### Crystals with the cubic perovskite structure: density of states near the Fermi level and mean nearest-neighbour distance

In this exercise we work with 10 crystals with the cubic perovskite structure, whose density of states near the Fermi level and mean nearest-neighbour distance were computed at the PBEsol level in GPAW. Unlike the other columns, the mean atomic mass comes from the chemical formula, not from the calculations.

```
crystal  DOS within 0.2 eV of the Fermi level (states/eV per atom)  mean nearest-neighbour distance (Å)  mean atomic mass (u)
KTaSe3                                                         0.4                                 2.73                    91
CsTlCl3                                                        0.2                                 2.95                    89
SrTaO3                                                         0.2                                 2.18                    63
RbHgH3                                                         0.1                                 2.23                    58
MgHgF3                                                         0.4                                 2.17                    56
NbSnO3                                                         0.4                                 2.17                    52
SrRuO3                                                         0.6                                 2.12                    47
SrCoO3                                                         0.7                                 2.05                    39
CaNbO3                                                         0.2                                 2.15                    36
MgNbO3                                                         0.3                                 2.14                    33
```

Reading down the column, CsTlCl3 has the largest mean nearest-neighbour distance, 2.95 Å, and SrCoO3 the smallest, 2.05 Å. Mean atomic mass and mean nearest-neighbour distance tend to move together here, a higher mean atomic mass mostly coming with a larger mean nearest-neighbour distance. Against the tendency, SrRuO3 combines a higher mean atomic mass than CaNbO3 (47 u against 36 u) with a mean nearest-neighbour distance that is smaller (2.12 Å against 2.15 Å).